**Table of maximum gap near the Fermi level and change in volume per atom for a set of point defects in crystals that contain cadmium**

Calculations with PBEsol in Quantum ESPRESSO 7.5 have now been completed for 7 point defects in crystals that contain cadmium, and the table presents the resulting maximum gap near the Fermi level and change in volume per atom.

| crystal | crystal structure | defect | max. gap near the Fermi level (eV) | change in volume (%) |
|---|---|---|---|---|
| Cd6SeS5 | Cm | Te-doped, cell of 24 atoms | 0.78 | 2.8 |
| CdS | Imm2 | 12.5% As, +0.75% biaxial strain in the (110) plane | 0.45 | 0.9 |
| CdZnS2 | P3m1 | Br-doped, cell of 36 atoms | 1.25 | 2.1 |
| Sc2CdS4 | spinel | Ca-doped, cell of 28 atoms | 1.21 | 1.7 |
| Cd5Te4Se | R3m | Zn-doped, cell of 30 atoms | 0.26 | -1.3 |
| Cd3Se2S | P3m1 | Al-doped, cell of 36 atoms | 0.56 | -0.3 |
| MgIn4CdO8 | F-43m | 12.5% F | 1.01 | 4.0 |

The table shows a tendency for change in volume per atom and maximum gap near the Fermi level to increase together, though not without exceptions. This does not hold for Te-doped Cd6SeS5 and Ca-doped Sc2CdS4. The change in volume per atom is 2.8 % for Te-doped Cd6SeS5 and 1.7 % for Ca-doped Sc2CdS4, while the maximum gap near the Fermi level is 0.78 eV and 1.21 eV, so the maximum gap near the Fermi level of Te-doped Cd6SeS5 is smaller. The tendency is not followed by MgIn4CdO8 with 12.5% F and Br-doped CdZnS2 either. For MgIn4CdO8 with 12.5% F the change in volume per atom is 4.0 % and for Br-doped CdZnS2 it is 2.1 %, so that MgIn4CdO8 with 12.5% F has the larger change in volume per atom. Its maximum gap near the Fermi level, however, is smaller: 1.01 eV for MgIn4CdO8 with 12.5% F against 1.25 eV for Br-doped CdZnS2. For the 3 entries that contain selenium, the mean change in volume per atom amounts to 0.4 %, as against 2.2 % for the remainder.